### Films with (10-10) faces: work function and density of states near the Fermi level

The following table gathers 7 films with (10-10) faces. For each of them, the work function and density of states near the Fermi level were obtained by calculation with PBE in CP2K 2026.2. All crystal structures were first relaxed with a different method, namely LDA, and then used in these calculations.

| crystal | crystal structure | film | work function (eV) | DOS within 0.2 eV of the Fermi level (states/eV per atom) |
|---|---|---|---|---|
| WMo2(10-10) | CdI2 type | 11.5 Å | 4.0 | 0.677 |
| AgAuSn2(10-10) | P-3m1 | 7.4 Å | 4.2 | 0.561 |
| Nb2CN(10-10) | R-3m | 5.4 Å | 4.3 | 0.462 |
| NbN(10-10) | NiAs type | 7.6 Å | 3.5 | 0.440 |
| Ta2NbC3(10-10) | P-3m1 | 10.8 Å | 4.3 | 0.396 |
| TaN(10-10) | P-62m | 11.9 Å | 4.4 | 0.325 |
| Ag2F(10-10) | CdI2 type | 12.5 Å | 5.0 | 0.106 |

- Of all the crystals in the table, WMo2(10-10) has the highest density of states near the Fermi level, 0.677 states/eV per atom, and Ag2F(10-10) the lowest, 0.106 states/eV per atom.
- The work function tends to run against the density of states near the Fermi level. Crystals whose density of states near the Fermi level is higher mostly show a smaller work function, though not in every case.
- The tendency does not hold for AgAuSn2(10-10) and NbN(10-10). Here the crystal with the higher density of states near the Fermi level, AgAuSn2(10-10) (0.561 states/eV per atom against 0.440 states/eV per atom), has the larger work function: 4.2 eV against 3.5 eV.